Table of lattice parameter a, basal-plane product of resistivity and mean free path, basal-plane Drude plasma energy and maximum atomic spin moment for crystals of the WC type

The table below lists lattice parameter a, basal-plane product of resistivity and mean free path, basal-plane Drude plasma energy and maximum atomic spin moment for 8 crystals of the WC type, all calculated with PBEsol in VASP.

```
crystal	a (Å)	basal-plane product of resistivity and mean free path (×10⁻¹⁶ Ω m²)	basal-plane Drude plasma energy (eV)	max. spin moment of an atom (μB)
CoOs	2.64	5.1	7.18	0.727
CoPd	2.65	6.6	6.45	1.912
NiPd	2.66	5.7	6.01	0.807
CoIr	2.65	6.2	6.31	1.497
NiCu	2.47	5.7	5.85	0.135
CoRu	2.61	5.0	7.23	0.863
AuIr	2.76	6.9	6.59	0.282
FePd	2.67	7.2	6.47	2.812
```

In most cases, a crystal whose basal-plane product of resistivity and mean free path is larger also has a larger lattice parameter a. Compared with NiPd, CoPd has a larger basal-plane product of resistivity and mean free path, 6.6 ×10⁻¹⁶ Ω m² against 5.7 ×10⁻¹⁶ Ω m². Even so, its lattice parameter a of 2.65 Å is smaller than that of NiPd, 2.66 Å. The lattice parameter a ranges from 2.47 Å for NiCu to 2.76 Å for AuIr.